### Computed band gap, ionisation energy and electron affinity of films that contain cadmium

The band gap, ionisation energy and electron affinity given here for 17 films that contain cadmium came from PBE calculations run in VASP 6.6.1. Before these calculations, all structures were relaxed with PBEsol.

```
crystal             crystal structure    film  band gap (eV)  ionisation energy (eV)  electron affinity (eV)
Na2CdCl4(010)                    Pbam   5.9 Å            4.1                   7.008                    2.94
CdSO4(100)                     Pmn2_1  16.3 Å            3.0                   7.625                    4.59
ZnCdSe2(010)                       Cm   4.1 Å            2.4                   5.902                    3.49
CdSe(11-20)                  wurtzite   4.3 Å            2.2                   5.850                    3.67
Zn2Cd3Se2S3(11-20)                R3m   8.1 Å            1.8                   5.869                    4.07
Be3CdSeS3(11-20)                  R3m   9.0 Å            1.8                   5.356                    3.61
Cd2SeS(11-20)                    P3m1  10.5 Å            1.6                   5.844                    4.26
ZnCdHgTe3(010)                   Imm2   4.5 Å            1.6                   5.107                    3.54
Cd5TeSeS3(11-20)                  R3m   8.5 Å            1.4                   5.618                    4.17
CdSnO3(001)                      C2/m   7.0 Å            1.4                   7.658                    6.26
Cd2P3I(001)                      C2/c   3.7 Å            1.3                   4.851                    3.56
CdTe(110)                 zinc blende  18.4 Å            1.2                   5.202                    4.03
Cd2HgTe2Se(11-20)                P3m1   9.0 Å            1.1                   5.223                    4.14
NaLaCd4P4(100)                   P2/m  21.0 Å            0.9                   4.259                    3.31
CdGeP2(110)                     I-42d  10.1 Å            0.9                   5.360                    4.42
CdS(10-10)                  NiAs type   9.9 Å            0.7                   5.690                    4.94
Cd2Pb3Te5(100)                   C2/m  19.2 Å            0.4                   4.826                    4.38
```

In most pairs of crystals, the one with the higher ionisation energy also had the larger band gap. An example that did not follow was CdS(10-10) against ZnCdHgTe3(010). The ionisation energy was 5.690 eV for CdS(10-10) and 5.107 eV for ZnCdHgTe3(010), yet the band gap of CdS(10-10) (0.7 eV) was smaller than that of ZnCdHgTe3(010) (1.6 eV).